Calculated minimum direct gaps for crystals of four elements

The table gives minimum direct gaps of 6 crystals of four elements. These are calculated values, obtained with G0W0@HSE06 in VASP. The input structures had already been relaxed using HSE06+D3. Mean atomic mass comes from the chemical formula, not from the calculations.

| crystal | minimum direct gap (eV) | mean atomic mass (u) |
|---|---|---|
| H4CN2O (Pnma) | 8.371 | 8 |
| H4CN2O (P-42_1m) | 8.406 | 8 |
| H4CSN2 (Pmc2_1) | 6.342 | 10 |
| H4SeCN2 (Pmc2_1) | 5.701 | 15 |
| TeH4CN2 (Pnma) | 5.142 | 21 |
| RuC3Br2O3 (C2/m) | 5.252 | 38 |

In most cases, a larger minimum direct gap goes with a lower mean atomic mass. An exception: RuC3Br2O3 has a larger minimum direct gap than TeH4CN2 (5.252 eV, 5.142 eV), but a higher mean atomic mass (38 u, 21 u). The minimum direct gap of H4CN2O (P-42_1m) is the largest in the set (8.406 eV). The minimum direct gap of TeH4CN2 is the smallest (5.142 eV).

The calculations say nothing about whether all these crystals can be made. Some exist only on paper.